The table below gives calculated values of the defect formation energy, density of states near the Fermi level and maximum shift of a host atom for 9 point defects in crystals that contain nickel. All calculations used r2SCAN as implemented in the unnamed code.

| crystal | crystal structure | defect | defect formation energy (eV) | DOS within 0.4 eV of the Fermi level (states/eV per atom) | max. shift of a host atom (Å) |
|---|---|---|---|---|---|
| Ni2Pd2Si3Ge | Pm | Ge interstitial, cell of 33 atoms | 3.0 | 0.31 | 2.2 |
| HfNi2Si2 | I4/mmm | Hf-on-Ni antisite, cell of 25 atoms | 2.8 | 0.42 | 0.2 |
| NiPd2PtSi4 | Pm | Pd vacancy (next to 2 Pd, 2 Pt and 6 Si), cell of 31 atoms | 2.2 | 0.27 | 0.3 |
| Mn3Co2Ni7 | P2/m | Ni vacancy (site 4 of 5), cell of 23 atoms | 2.0 | 0.68 | 0.1 |
| Fe2NiPt | Cmmm | Fe vacancy, cell of 31 atoms | 1.7 | 0.66 | 0.1 |
| CoNi3Si8 | Cmmm | Si vacancy (next to 2 Co, 2 Ni and 6 Si), cell of 23 atoms | 1.7 | 0.24 | 0.1 |
| MnZnNi6 | P4/mmm | Ni-on-Mn antisite, cell of 32 atoms | 0.9 | 0.77 | 0.0 |
| AlNi | CsCl type | Ni-on-Al antisite, cell of 32 atoms | -0.2 | 0.46 | 0.1 |
| NiTe | NiAs type | Ni vacancy, +0.5% biaxial strain in the (0001) plane, cell of 31 atoms | -0.5 | 0.60 | 0.1 |

There is a clear tendency for the defect formation energy to be higher in crystals whose maximum shift of a host atom is larger. One departure from this trend involves the Ni vacancy in NiTe and the Ni-on-Mn antisite in MnZnNi6: although the maximum shift of a host atom of the Ni vacancy in NiTe is larger (0.1 Å versus 0.0 Å), its defect formation energy, -0.5 eV, is lower than that of the Ni-on-Mn antisite in MnZnNi6, 0.9 eV. The Ge interstitial in Ni2Pd2Si3Ge shows the highest defect formation energy in the set, 3.0 eV, and the Ni vacancy in NiTe the lowest, -0.5 eV. Only neutral defects are treated, and their energies correspond to atoms exchanged with the pure elements.